Calculated band gaps for crystals of space group Pmm2 that contain sulfur

For 12 crystals of space group Pmm2 that contain sulfur, the band gaps were calculated with HSE06@PBE, using GPAW 26.7.0. The results are collected in the table that follows. Before these calculations, the structures were relaxed with a different method, r2SCAN. Mean atomic masses follow from the chemical formulas and are therefore not computed quantities.

```
crystal	mean atomic mass (u)	band gap (eV)
Pb8Se5S3	134.3	0.7
Cd4TeSe2S	95.9	1.1
Cd3HgSe2S2	95.0	1.1
MgGeCS	35.3	1.2
Zn2Cd2Te2SeS	90.2	1.2
Mg2ZnHgTe3S	91.2	1.3
MgCdHg2S4	83.3	1.6
Zn3HgSe2S2	77.3	1.6
Mg2Cd2Te3S	86.0	1.8
TaNbS5	62.0	1.9
Be3HgSe2S2	56.2	2.4
Rb2Li2SeS	49.3	3.4
```

The spread in band gap is bounded by Pb8Se5S3, at 0.7 eV, and Rb2Li2SeS, at 3.4 eV. The table points to an inverse tendency: the mean atomic mass mostly declines as the band gap grows. The tendency does not hold everywhere. For Mg2Cd2Te3S, the band gap is 1.8 eV, above the 1.2 eV of MgGeCS, but the mean atomic mass of Mg2Cd2Te3S, 86.0 u, is higher than that of MgGeCS, 35.3 u.